r2SCAN+rVV10 calculations performed in the unnamed plane-wave code provide the band gap, density and volume per atom of the 7 crystals that contain gallium collected here. The mean atomic mass listed in the table is obtained from the formula and does not depend on the calculations.

| crystal | structure | band gap (eV) | mean atomic mass (u) | density (g/cm³) | volume per atom (Å³) |
|---|---|---|---|---|---|
| GaBi | rock salt | 0.0 | 139.4 | 9.01 | 25.7 |
| GaIn6As7 | R3 | 0.2 | 91.6 | 5.59 | 27.2 |
| GaAs | rock salt | 0.0 | 72.3 | 6.43 | 18.7 |
| GaIn6P7 | R3 | 1.2 | 69.7 | 4.70 | 24.6 |
| MnGa4 | Im-3m | 0.0 | 66.8 | 6.56 | 16.9 |
| La2ScGaO6 | C2/m | 4.5 | 48.8 | 6.54 | 12.4 |
| ScGa3C3 | P6_3/mmc | 0.6 | 41.5 | 5.74 | 12.0 |

Among these crystals, GaIn6As7 has the largest volume per atom (27.2 Å³) and ScGa3C3 the smallest volume per atom (12.0 Å³). A higher mean atomic mass is, for most entries, accompanied by a larger volume per atom. The trend does not hold for GaBi and GaIn6As7. Although the mean atomic mass of GaBi, 139.4 u, is higher than that of GaIn6As7, 91.6 u, the volume per atom of GaBi (25.7 Å³) is smaller than that of GaIn6As7 (27.2 Å³).